Crystals of space group P-4m2 and their density, mean nearest-neighbour distance and density of states near the Fermi level

For 9 crystals of space group P-4m2, the density, mean nearest-neighbour distance and density of states near the Fermi level were calculated with PBEsol. The calculations were run in VASP 6.6.1, and the results are collected in the table below. Unlike the other columns, the mean atomic mass comes from the formula alone.

| crystal | density (g/cm³) | mean atomic mass (u) | mean nearest-neighbour distance (Å) | DOS within 0.2 eV of the Fermi level (states/eV per atom) |
|---|---|---|---|---|
| Cu2BrN | 5.80 | 55.25 | 2.06 | 0.6 |
| KCuWN2 | 6.32 | 62.90 | 2.19 | 0.6 |
| Al2CuAg2Ir | 8.32 | 87.58 | 2.49 | 0.3 |
| Sr3Zr3In2N2 | 6.03 | 79.42 | 2.52 | 0.6 |
| FeNi3PtRu3 | 12.43 | 91.28 | 2.53 | 1.1 |
| Ni3Pt3As2 | 14.11 | 113.90 | 2.56 | 1.0 |
| Ca2FeMoSi2 | 4.10 | 48.02 | 2.64 | 0.7 |
| Au2PdSn2Sb | 10.49 | 143.26 | 2.80 | 0.4 |
| Cs2AgBiSb2 | 6.02 | 137.70 | 3.29 | 0.2 |

The density ranges from 4.10 g/cm³ for Ca2FeMoSi2 to 14.11 g/cm³ for Ni3Pt3As2. Crystals with a higher mean atomic mass tend to have a higher density as well. The tendency does not hold for Cs2AgBiSb2 and Al2CuAg2Ir. Of the two, Cs2AgBiSb2 has the higher mean atomic mass, at 137.70 u compared with 87.58 u. Its density, however, is lower: 6.02 g/cm³ compared with 8.32 g/cm³. The density of Cs2AgBiSb2 is lower than that of Al2CuAg2Ir despite its heavier atoms. The explanation lies in the volume per atom. For Cs2AgBiSb2 it is 37.97 Å³, and for Al2CuAg2Ir it is 17.48 Å³. Density is the mean atomic mass divided by this volume, so the larger volume of Cs2AgBiSb2 accounts for the difference. A mean density of 6.05 g/cm³ is found for the 3 crystals that contain nitrogen. The rest of the table gives a mean of 9.24 g/cm³.